The table lists the density of states near the Fermi level, net spin moment per atom and degree of spin polarisation near the Fermi level of 10 crystals of space group Imm2, calculated with PBE in CP2K.

| crystal | DOS within 0.2 eV of the Fermi level (states/eV per atom) | net moment per atom (μB) | degree of spin polarisation (%) |
|---|---|---|---|
| Zn2CrTe3 | 0.42 | 0.667 | 100.0 |
| TiVO4 | 0.40 | 0.166 | 97.5 |
| CrWN2 | 0.51 | 0.441 | 67.0 |
| VW3Si5 | 0.47 | 0.105 | 46.0 |
| MnCrTe2 | 0.49 | 1.988 | 45.0 |
| SrRu2PbO6 | 0.47 | 0.358 | 37.9 |
| MnFePt | 0.65 | 2.308 | 37.8 |
| HfTiCrN3 | 0.34 | 0.368 | 21.5 |
| VSi4SnC4 | 0.40 | 0.243 | 18.0 |
| MnCrS2 | 0.54 | 1.881 | 16.6 |

The density of states near the Fermi level tended to be higher where the net spin moment per atom was larger, with some exceptions. For HfTiCrN3 and VW3Si5, the relation was reversed: HfTiCrN3 had the larger net spin moment per atom (0.368 μB, compared with 0.105 μB), yet its density of states near the Fermi level (0.34 states/eV per atom) was lower than that of VW3Si5 (0.47 states/eV per atom). The net spin moment per atom was largest for MnFePt (2.308 μB) and smallest for VW3Si5 (0.105 μB). A mean net spin moment per atom of 2.059 μB was found for the 3 crystals that contain manganese, against 0.335 μB for the others.